Crystals that contain cobalt compared by mean nearest-neighbour distance, Poisson's ratio, Young's modulus and transverse speed of sound

The table lists the mean nearest-neighbour distance, Poisson's ratio, Young's modulus and transverse speed of sound of 10 crystals that contain cobalt, all calculated with SevenNet-l3i5 in SevenNet.

```
crystal               mean nearest-neighbour distance (Å)  Poisson's ratio  Young's modulus (GPa)  transverse speed of sound (km/s)
FeCo (CsCl type)                                     2.46            0.274                     92                              2.08
Ti3Co5 (Im-3m)                                       2.52            0.391                    108                              2.29
CoPdSi (P6_3/mmc)                                    2.44            0.397                    135                              2.37
CoNiPt2 (Pmmm)                                       2.65            0.318                    241                              2.41
CoNiRuSi6 (I4mm)                                     2.34            0.414                     89                              2.46
TiCo2IrSi4 (Pm)                                      2.39            0.332                    126                              2.48
V4Co2Ni2Si3Ge (Fmm2)                                 2.33            0.409                    122                              2.68
CoRh (Fd-3m)                                         2.61            0.286                    213                              2.78
Co2O3 (R-3c)                                         1.93            0.440                    157                              3.01
Li11Co2 (I-43m)                                      2.69            0.247                     36                              3.08
```

The mean nearest-neighbour distance is largest for Li11Co2 at 2.69 Å and smallest for Co2O3 at 1.93 Å. The Poisson's ratio and the mean nearest-neighbour distance tend to move in opposite directions. Where the Poisson's ratio is higher, the mean nearest-neighbour distance is mostly smaller. Compare CoNiPt2 and FeCo: the Poisson's ratio is 0.318 for CoNiPt2 and 0.274 for FeCo, while the mean nearest-neighbour distance is 2.65 Å and 2.46 Å. Against the tendency, the mean nearest-neighbour distance of CoNiPt2 is larger.